Calculations with SevenNet-0+D3(BJ) in SevenNet provided the maximum shift of a host atom and defect formation energy for the 10 point defects in crystals that contain scandium in the following table.

```json
[
  {"crystal": "Sc2AlGaN4", "crystal structure": "I-4", "defect": "Sc vacancy (site 2 of 2), cell of 31 atoms", "max. shift of a host atom (Å)": 0.148, "defect formation energy (eV)": 9.29},
  {"crystal": "ScAl2GaO6", "crystal structure": "R3", "defect": "O vacancy (site 2 of 2), cell of 39 atoms", "max. shift of a host atom (Å)": 0.136, "defect formation energy (eV)": 7.08},
  {"crystal": "ScTaO4", "crystal structure": "C2/c", "defect": "O vacancy (4-fold site), cell of 23 atoms", "max. shift of a host atom (Å)": 0.222, "defect formation energy (eV)": 6.34},
  {"crystal": "YSc3AlN5", "crystal structure": "R3m", "defect": "N vacancy (site 3 of 5), cell of 29 atoms", "max. shift of a host atom (Å)": 0.258, "defect formation energy (eV)": 3.04},
  {"crystal": "YSc2InO6", "crystal structure": "R3", "defect": "Sc interstitial, cell of 41 atoms", "max. shift of a host atom (Å)": 1.766, "defect formation energy (eV)": -0.03},
  {"crystal": "YScAl2In2N6", "crystal structure": "P3m1", "defect": "Al vacancy (site 2 of 2), cell of 35 atoms", "max. shift of a host atom (Å)": 0.178, "defect formation energy (eV)": 5.81},
  {"crystal": "Sc3Zn2InO8", "crystal structure": "Cm", "defect": "O vacancy (site 5 of 8), cell of 27 atoms", "max. shift of a host atom (Å)": 0.383, "defect formation energy (eV)": 4.61},
  {"crystal": "Sc2InN3", "crystal structure": "I4/mmm", "defect": "Sc vacancy, cell of 29 atoms", "max. shift of a host atom (Å)": 0.166, "defect formation energy (eV)": 7.50},
  {"crystal": "Sc2Al3GaN6", "crystal structure": "Cm", "defect": "Sc vacancy (site 1 of 2), cell of 35 atoms", "max. shift of a host atom (Å)": 0.186, "defect formation energy (eV)": 9.51},
  {"crystal": "ScInO3", "crystal structure": "P6_3/mmc", "defect": "Sc interstitial, cell of 31 atoms", "max. shift of a host atom (Å)": 0.970, "defect formation energy (eV)": -0.44}
]
```

Crystals with a larger maximum shift of a host atom mostly have a lower defect formation energy. Compared with the O vacancy in ScAl2GaO6, the Sc vacancy in Sc2Al3GaN6 has the larger maximum shift of a host atom (0.186 Å against 0.136 Å), but its defect formation energy, 9.51 eV, is higher than the 7.08 eV of the O vacancy in ScAl2GaO6. All defects here carry no charge. Their energies refer to atoms exchanged with the pure elements.